Crystals that contain aluminium: density, effective hole mass and effective electron mass

We calculated the density, effective hole mass and effective electron mass of 15 crystals that contain aluminium with revPBE+D3(BJ), using CP2K, and collected the results in the table below.

| crystal | density (g/cm³) | hole mass (mₑ) | electron mass (mₑ) |
|---|---|---|---|
| Al2InSb2As (P3m1) | 4.77 | 0.1 | 0.06 |
| AlGaIn4As2P4 (Cm) | 4.72 | 0.1 | 0.06 |
| AlIn6P7 (R3m) | 4.52 | 0.2 | 0.08 |
| AlIn2AsP2 (Cm) | 4.50 | 0.2 | 0.09 |
| AlGa2InAsP3 (Pm) | 4.29 | 0.2 | 0.23 |
| Al3In2As3P2 (Imm2) | 4.24 | 0.2 | 0.12 |
| AlGa3In2P6 (Cm) | 4.17 | 0.2 | 0.15 |
| Al2AsP (R3m) | 3.18 | 0.3 | 0.31 |
| Al2AsP (P3m1) | 3.17 | 0.3 | 0.32 |
| GaAlN2 (R3m) | 4.76 | 0.5 | 0.24 |
| AlGa2InS6 (R3) | 4.25 | 0.6 | 0.12 |
| AlInS3 (Cm) | 3.99 | 0.7 | 0.36 |
| AlN (wurtzite) | 3.35 | 0.7 | 0.33 |
| AlGaIn2O6 (R3) | 6.48 | 1.7 | 0.23 |
| KAlGeO4 (P6_3) | 3.11 | 2.3 | 0.48 |

The effective hole mass mostly goes up with the effective electron mass. The tendency does not hold for Al2AsP (P3m1) and AlGaIn2O6. With 0.32 mₑ, Al2AsP (P3m1) has a larger effective electron mass than AlGaIn2O6 (0.23 mₑ), while its effective hole mass, 0.3 mₑ, is smaller than that of AlGaIn2O6 (1.7 mₑ). AlGa2InAsP3 and AlGa2InS6 are another exception. AlGa2InAsP3 has the larger effective electron mass (0.23 mₑ against 0.12 mₑ), yet its effective hole mass is smaller than that of AlGa2InS6: 0.2 mₑ against 0.6 mₑ.